**Band gap, mean nearest-neighbour distance and electron affinity calculated for sheets that contain selenium**

I calculated the band gap, mean nearest-neighbour distance and electron affinity of 11 sheets that contain selenium with rev-vdW-DF2, using VASP, and collected the results in the following table.

| crystal | form | band gap (eV) | mean nearest-neighbour distance (Å) | electron affinity (eV) |
|---|---|---|---|---|
| Sn3Se4S2 | single layer | 0.78 | 2.6526 | 5.46 |
| HfSeS | 3 layers | 0.48 | 2.5860 | 5.43 |
| ZrSe2 | single layer | 0.43 | 2.6958 | 5.32 |
| Hf4Se3S5 | 2 layers | 0.72 | 2.5669 | 5.30 |
| HfSe2 | 4 layers | 0.40 | 2.6744 | 5.26 |
| MnGeP2Se6 | 2 layers | 0.55 | 2.3355 | 4.61 |
| Sb2Se3 | single layer | 0.80 | 2.7292 | 4.60 |
| Sb4Te5Se | single layer | 0.59 | 3.0133 | 4.54 |
| GaSe | parallel, Se over Se | 1.50 | 2.4675 | 4.27 |
| Mg2Al2Se5 | 2 layers | 1.21 | 2.4748 | 3.90 |
| W2Se3S | single layer | 1.63 | 2.4767 | 3.80 |

At the top end, the electron affinity of Sn3Se4S2 was 5.46 eV. At the bottom end was W2Se3S, with an electron affinity of 3.80 eV. I found that a larger electron affinity usually went together with a smaller band gap. Sn3Se4S2 and HfSe2 went against this. With 5.46 eV, Sn3Se4S2 had a larger electron affinity than HfSe2, which had 5.26 eV. Even so, the band gap of Sn3Se4S2, 0.78 eV, was larger than that of HfSe2, 0.40 eV. Another exception was Hf4Se3S5 compared with MnGeP2Se6. With 5.30 eV, Hf4Se3S5 had the larger electron affinity (against 4.61 eV for MnGeP2Se6), yet we obtained a larger band gap for Hf4Se3S5, 0.72 eV against 0.55 eV. Averaged over the 3 crystals that contain hafnium, the electron affinity was 5.33 eV. For the other crystals it was 4.56 eV.